## Computed density, shear modulus and bulk modulus of crystals of space group R3m that contain arsenic

We computed density, shear modulus and bulk modulus with SevenNet-l3i5 in SevenNet for 11 crystals of space group R3m that contain arsenic, and the table gives the results.

```
crystal     density (g/cm³)  shear modulus (GPa)  bulk modulus (GPa)
Sb3As5                 5.88                 17.2                32.8
In4SbAs2P              5.17                 20.2                43.9
ZnSnAs2                5.26                 17.1                49.5
Al5Sb4As               3.99                 17.9                50.6
Ga3In4As7              5.21                 24.1                51.2
Ga7Sb2As5              5.18                 26.1                53.8
Al3BSb3As              4.30                 25.4                59.3
Al2Ga3As4P             4.28                 31.5                63.3
GaIn3As2N2             5.96                 21.2                74.0
Al2Ga3AsP4             3.60                 38.4                75.0
TiCrAsC                6.34                 63.2               175.4
```

The bulk modulus and the shear modulus tend to go up together: where the bulk modulus is higher, the shear modulus is mostly higher as well. The tendency does not hold for GaIn3As2N2 compared with Ga7Sb2As5. Although the bulk modulus of GaIn3As2N2 is higher, at 74.0 GPa against 53.8 GPa, its shear modulus of 21.2 GPa is lower than the 26.1 GPa of Ga7Sb2As5. The bulk modulus runs from 32.8 GPa for Sb3As5 up to 175.4 GPa for TiCrAsC. Averaged over the 5 crystals that contain antimony, the bulk modulus is 48.1 GPa, compared with 81.4 GPa for the rest.